**Table of computed ionisation energy and mean nearest-neighbour distance for sheets that contain magnesium**

Listed below are 13 sheets that contain magnesium together with their ionisation energy and mean nearest-neighbour distance. These quantities were computed with PBEsol, and the calculations were run in VASP 6.6.1.

```
crystal	ionisation energy (eV)	mean nearest-neighbour distance (Å)
MgAl2S4	5.32	2.263
MgCdCl4	7.87	2.529
MgSc2Se4	5.62	2.536
MgHgCl4	7.52	2.538
CaMgCl4	8.16	2.560
Mg3Br4Cl2	7.54	2.573
MgZnBr4	7.12	2.621
CaMg2Br6	7.38	2.690
MgCdBr4	7.14	2.693
Mg2SnBr6	6.26	2.702
MgCdI3Cl	6.16	2.788
MgCdI4	6.28	2.925
CaMg2I6	6.43	2.936
```

No evident connection between the mean nearest-neighbour distance and the ionisation energy can be discerned in these data. MgCdCl4 and MgSc2Se4 have nearly the same mean nearest-neighbour distance, 2.529 Å and 2.536 Å, yet their ionisation energies differ clearly, at 7.87 eV and 5.62 eV.